This entry collects band gaps for 11 crystals that contain indium. The values come from HSE06@PBE calculations carried out in GPAW 26.7.0. The crystal structures were relaxed beforehand with PBE. Unlike the other columns, the mean atomic mass is fixed by the formula and was not calculated.

```
crystal     structure  band gap (eV)  mean atomic mass (u)
AlInP6O18          P1          6.613                 23.68
AlInO3            R3c          3.806                 37.96
AlGa2In2N5       C222          1.648                 46.61
AlInS3           R-3c          2.010                 47.60
Zn2In2O5     P6_3/mmc          2.304                 48.93
In2O3            Pnma          0.578                 55.53
AlIn5N6            R3          1.036                 57.09
Ga2In2AsP3       Cmm2          1.090                 67.12
Al3InSb4         Amm2          1.339                 85.35
InTe             Pnnm          0.713                121.21
Ba2YInTe5      Cmc2_1          1.349                124.04
```

As a rule, though not always, a higher mean atomic mass comes with a smaller band gap. Ba2YInTe5 and In2O3 run against this trend. The mean atomic mass of Ba2YInTe5 is higher (124.04 u versus 55.53 u), while its band gap is larger (1.349 eV versus 0.578 eV). The band gap is largest for AlInP6O18, at 6.613 eV, and smallest for In2O3, at 0.578 eV. Calculations of this kind do not show whether all of these crystals can be made, and some exist only on paper.